# Results for crystals that contain potassium: mean nearest-neighbour distance and formation energy

You'll find 14 crystals that contain potassium listed below together with their mean nearest-neighbour distance and formation energy, each calculated with PET-OMAD-S using UPET 0.3.1.

| crystal | structure | mean nearest-neighbour distance (Å) | formation energy (eV/atom) |
|---|---|---|---|
| KNaCl2 | R-3m | 2.91 | -1.896 |
| KCl | zinc blende | 3.01 | -1.872 |
| K3Br2Cl | P-6m2 | 3.21 | -1.854 |
| CsKAgSbCl6 | F-43m | 2.85 | -1.290 |
| CsKAgBiI2Br4 | I-4m2 | 3.03 | -1.107 |
| CsKAgAuCl6 | F-43m | 2.72 | -1.077 |
| KNbS3 | Amm2 | 2.48 | -1.021 |
| KZnP | P6_3/mmc | 2.70 | -0.448 |
| KNaHgTe2 | P-4m2 | 3.07 | -0.443 |
| KSb | P2_1/c | 3.18 | -0.422 |
| KN3 | R-3m | 1.60 | -0.254 |
| KCuP | P6_3/mmc | 2.62 | -0.230 |
| KYAl8 | C2/m | 2.72 | -0.067 |
| K2Ba3SrCa2 | R3m | 4.12 | 0.100 |

Comparing mean nearest-neighbour distance with formation energy across these crystals, I find no recognisable pattern. The mean nearest-neighbour distance ranges from 1.60 Å for KN3 up to 4.12 Å for K2Ba3SrCa2.

The calculations don't establish that all of these crystals can be made. Some are purely hypothetical.